The table below gives the elastic constant C12 and elastic constant C33 of 7 crystals that contain tantalum, calculated with PBE in VASP 6.6.1.

```
crystal   structure  C12 (GPa)  C33 (GPa)
TaNbB2       P4/mmm     198.09     561.99
TaCu         P4/mmm     160.92     235.78
Ta3C2           R3m     149.14     467.36
TaAl           R-3m     132.87     304.64
LuTaO4        I-4m2      93.37     194.62
KTaAg2S4      I-42m      40.42      27.96
TaCdSe2       P-6m2      24.41      54.46
```

The elastic constant C33 is highest for TaNbB2 and lowest for KTaAg2S4, at 561.99 GPa and 27.96 GPa. Crystals with a higher elastic constant C33 tend, on the whole, to have a higher elastic constant C12 as well. This does not hold for Ta3C2 and TaCu. The elastic constant C33 of Ta3C2 is higher, at 467.36 GPa against 235.78 GPa, but its elastic constant C12 is lower, at 149.14 GPa against 160.92 GPa.